# Films with (001) faces compared by density of states near the Fermi level and net spin moment per atom

For 7 films with (001) faces, the table gives density of states near the Fermi level and net spin moment per atom as calculated with PBE in VASP 6.6.1.

| crystal | crystal structure | film | DOS within 0.2 eV of the Fermi level (states/eV per atom) | net moment per atom (μB) |
|---|---|---|---|---|
| Sr2VO4(001) | I4/mmm | 19.1 Å | 0.361 | 0.117 |
| Sr2CrO4(001) | I4/mmm | 12.7 Å | 0.428 | 0.286 |
| Fe4B3(001) | C2/c | 11.2 Å | 0.639 | 0.954 |
| MnTe2(001) | Pa-3 | 12.8 Å | 0.594 | 1.102 |
| FeCo2Ni2Ru(001) | – | 12 Å, Ru at the surface | 1.271 | 1.386 |
| FeCoNi(001) | – | 12 Å, Fe at the surface | 0.929 | 1.695 |
| Mn2As(001) | P4/nmm | 19.0 Å | 0.901 | 1.722 |

- With 1.722 μB, Mn2As(001) has the largest net spin moment per atom in the table, while Sr2VO4(001) has the smallest, 0.117 μB.
- In most cases, the density of states near the Fermi level is higher where the net spin moment per atom is larger.
- Against the trend, the density of states near the Fermi level of Mn2As(001) (0.901 states/eV per atom) is lower than that of FeCo2Ni2Ru(001) (1.271 states/eV per atom), even though the net spin moment per atom of Mn2As(001) is larger, 1.722 μB against 1.386 μB.
- For the 3 crystals that contain iron, the mean net spin moment per atom comes to 1.345 μB. The other crystals give a mean of 0.807 μB.